### Calculated change in volume per atom and distance to the site's neighbours of tin-doped crystals

The 8 tin-doped crystals considered here were each calculated with PET-OMat-S+D3(BJ), using UPET, and their change in volume per atom and distance to the site's neighbours are collected in the table.

| crystal | crystal structure | defect | change in volume (%) | mean distance to neighbours (Å) |
|---|---|---|---|---|
| Ga3TlGe4Te4 | Cm | Sn-doped, cell of 24 atoms | 1.821 | 2.786 |
| GaIn2N3 | P3m1 | Sn-doped, cell of 36 atoms | 1.630 | 2.139 |
| SbBr3 | R-3 | Sn-doped, cell of 32 atoms | 0.684 | 2.940 |
| Al8Se5S3 | P3m1 | Sn-doped, cell of 48 atoms | 0.265 | 2.635 |
| GaIn3O6 | R3 | Sn-doped, cell of 40 atoms | 0.180 | 2.125 |
| InN | zinc blende | Sn-doped, cell of 32 atoms | 0.024 | 2.103 |
| Ga3InSe3S | P3m1 | Sn-doped, +2% biaxial strain in the (0001) plane, cell of 32 atoms | -0.011 | 2.638 |
| BiSbS2I2 | Pmc2_1 | Sn-doped, cell of 24 atoms | -0.442 | 2.720 |

With a change in volume per atom of 1.821 %, Sn-doped Ga3TlGe4Te4 stands at the top of the set. Sn-doped BiSbS2I2 stands at the bottom, with -0.442 %. No consistent tendency in the distance to the site's neighbours can be read from the change in volume per atom for this set of crystals. The mean change in volume per atom is -0.063 % for the 3 entries that contain sulfur and 0.868 % for all other entries.